A table of Young's modulus and elastic constant C12 for crystals of space group R3m that contain carbon

For each of 15 crystals of space group R3m that contain carbon, we calculated the Young's modulus and elastic constant C12 with PBE, using the unnamed code, and the results are collected in the table below.

\begin{tabular}{lrr}
\hline
crystal & Young's modulus (GPa) & C12 (GPa) \\
\hline
TiZnTeC & 47.8 & 20 \\
Al2TeC & 95.0 & 31 \\
TiZnSeC & 63.6 & 37 \\
TiZnCS & 72.3 & 47 \\
In2CS & 73.8 & 54 \\
HgSnCO & 118.3 & 59 \\
Al2CS & 143.1 & 61 \\
GeSnC2 & 251.7 & 69 \\
SiSnC2 & 275.7 & 80 \\
Si4PbC5 & 324.6 & 88 \\
HfAlWC & 185.6 & 91 \\
Si4SnC5 & 356.2 & 94 \\
SiC & 431.7 & 105 \\
TiZnCO & 95.8 & 132 \\
TiTa2NbC4 & 510.4 & 147 \\
\hline
\end{tabular}

The elastic constant C12 ranges from 20 GPa for TiZnTeC up to 147 GPa for TiTa2NbC4. Crystals with a higher Young's modulus tend to have a higher elastic constant C12 as well, although the trend is not strict. SiSnC2 and TiZnCO are an example that does not fit. Although the Young's modulus of SiSnC2 is higher (275.7 GPa, versus 95.8 GPa for TiZnCO), its elastic constant C12 is lower (80 GPa, versus 132 GPa). The Young's modulus of Al2TeC, 95.0 GPa, is close to the 95.8 GPa of TiZnCO, but the two crystals are clearly apart in elastic constant C12, with 31 GPa and 132 GPa.

Whether all of these crystals can be made is not something these calculations can answer. Some of them exist only on paper.